# Band gap, volume per atom and effective electron mass of crystals that contain lead

The table below lists the band gap, volume per atom and effective electron mass of 12 crystals that contain lead, all calculated with SCAN in VASP 6.6.1.

```
crystal            structure  band gap (eV)  volume per atom (Å³)  electron mass (mₑ)
KPbBr3                  Pnma            3.6                  33.0               0.663
LaTiAlPbO6             F-43m            3.0                  11.4               1.510
HfPbO3      cubic perovskite            2.8                  13.8               0.280
Li2PbO2                 C2/c            2.6                  14.2               0.638
BaTi2PbO6               Amm2            2.6                  12.7               0.816
ZrAl2PbO6                R32            2.5                  10.3               1.290
ZrAl2PbO6             P4/mmm            2.2                  10.1               0.719
Ta2PbBi2O9            I4/mmm            2.1                  13.4               0.460
Si2SnPbO8               Cmmm            1.4                  10.3               0.241
Pb4Se3S                P-6m2            1.3                  34.7               0.264
PbTe               rock salt            0.9                  34.3               0.141
Ba2ZrPbO6             P4/mmm            0.8                  15.2               0.218
```

On the whole, a larger band gap goes along with a larger effective electron mass in this set. The trend breaks for HfPbO3 relative to ZrAl2PbO6 (P4/mmm), where a larger band gap (2.8 eV rather than 2.2 eV) comes with an effective electron mass that is smaller, namely 0.280 mₑ rather than 0.719 mₑ. Looking at the band gap, the extremes are KPbBr3 at 3.6 eV and Ba2ZrPbO6 at 0.8 eV.